## Log entry: elastic constant C33, elastic constant C13 and mean nearest-neighbour distance of crystals of space group P4/mmm that contain copper

The table holds 12 crystals of space group P4/mmm that contain copper with their elastic constant C33, elastic constant C13 and mean nearest-neighbour distance, all calculated with PBEsol using the unnamed plane-wave code.

```
crystal    C33 (GPa)  C13 (GPa)  mean nearest-neighbour distance (Å)
Mn6AlCuC2      404.2         90                                 2.04
Al3Cu2Ag       101.4        113                                 2.62
Ti2GaCu        188.5        120                                 2.68
InNiCu2        192.3        123                                 2.61
In2CuRh        150.0        126                                 2.77
TiCu           209.5        127                                 2.68
Al2CoCu        182.8        138                                 2.48
Ti3TaCu2       192.8        140                                 2.69
TaAlCu2        203.5        143                                 2.57
Zn2CuPd        164.1        145                                 2.55
NiCu2Ag        195.0        152                                 2.58
NbCu2Ir        226.2        182                                 2.62
```

Sorting by the elastic constant C33 does not bring the mean nearest-neighbour distance into any recognisable order.